### Films that contain tellurium compared by ionisation energy and band gap

Calculations with r2SCAN+rVV10 in VASP 6.6.1 provided the ionisation energy and band gap of 12 films that contain tellurium, which are summarized in the table below. The crystal structures used here had been relaxed beforehand with r2SCAN.

| crystal | crystal structure | film | ionisation energy (eV) | band gap (eV) |
|---|---|---|---|---|
| Ge2Sb2Te5(010) | Cm | 12.0 Å | 4.66 | 0.611 |
| PbTe(110) | rock salt | 11.4 Å | 4.72 | 0.487 |
| GeSnTeSe(11-20) | R3m | 8.4 Å | 4.98 | 0.931 |
| InTlTe2(101) | I4/mcm | 10.9 Å | 5.09 | 1.114 |
| ZnHg2Te3(010) | Imm2 | 6.9 Å | 5.22 | 1.269 |
| Hg2TeSe(11-20) | R3m | 9.1 Å | 5.32 | 0.869 |
| MgHg2Te3(100) | I-4m2 | 9.2 Å | 5.43 | 1.277 |
| CdTe(10-10) | wurtzite | 7.9 Å | 5.57 | 1.770 |
| Cd5TeSe2S2(100) | I-4m2 | 8.6 Å | 5.66 | 1.496 |
| Cd2TeSe(100) | Pmn2_1 | 6.7 Å | 5.70 | 1.841 |
| MgTe(11-20) | wurtzite | 6.8 Å | 6.05 | 3.233 |
| Mg2TeSe(11-20) | – | 8 Å, Te at the surface | 6.35 | 3.235 |

The band gap ranges from 0.487 eV for PbTe(110) to 3.235 eV for Mg2TeSe(11-20). When the crystals are compared pairwise, the one with the larger band gap mostly has the higher ionisation energy too. Against this trend, InTlTe2(101) has a larger band gap than Hg2TeSe(11-20) (1.114 eV versus 0.869 eV), and still the ionisation energy of InTlTe2(101) is lower: 5.09 eV against 5.32 eV. The mean band gap is 1.154 eV for the crystals outside the group of 3 that contain magnesium, and 2.582 eV within that group.